# Minimum optical phonon frequency and Young's modulus across crystals of space group Cm

For 13 crystals of space group Cm, we calculated the minimum optical phonon frequency and Young's modulus with PET-OMAD-S+D3(BJ) in UPET, and the results are gathered in the table below.

| crystal | min. optical phonon at Γ (cm⁻¹) | Young's modulus (GPa) |
|---|---|---|
| In8Se5S3 | 33 | 48 |
| Al4Te2SeS | 39 | 46 |
| Mo5Te3Se7 | 52 | 100 |
| Al3Se2S | 53 | 55 |
| Ga5SbAs2P2 | 54 | 96 |
| AlGa7As5P3 | 55 | 101 |
| W5Se4S6 | 56 | 122 |
| Al4SbAsP2 | 57 | 87 |
| WMo2Se4S2 | 98 | 117 |
| Si5PbC6 | 99 | 323 |
| W2MoTeS5 | 102 | 123 |
| Si5SnC6 | 129 | 353 |
| WMoTe2S2 | 136 | 129 |

For the minimum optical phonon frequency, the two extremes are WMoTe2S2, at 136 cm⁻¹, and In8Se5S3, at 33 cm⁻¹. Crystals with a higher Young's modulus mostly have a higher minimum optical phonon frequency as well, although this is a tendency rather than a strict rule. Compare Mo5Te3Se7 with Al4SbAsP2. Although the Young's modulus of Mo5Te3Se7 (100 GPa) is higher than that of Al4SbAsP2 (87 GPa), the minimum optical phonon frequency of Mo5Te3Se7 (52 cm⁻¹) is lower than that of Al4SbAsP2 (57 cm⁻¹). For the 6 crystals that contain selenium, the mean minimum optical phonon frequency comes to 55 cm⁻¹. The remaining crystals average 90 cm⁻¹.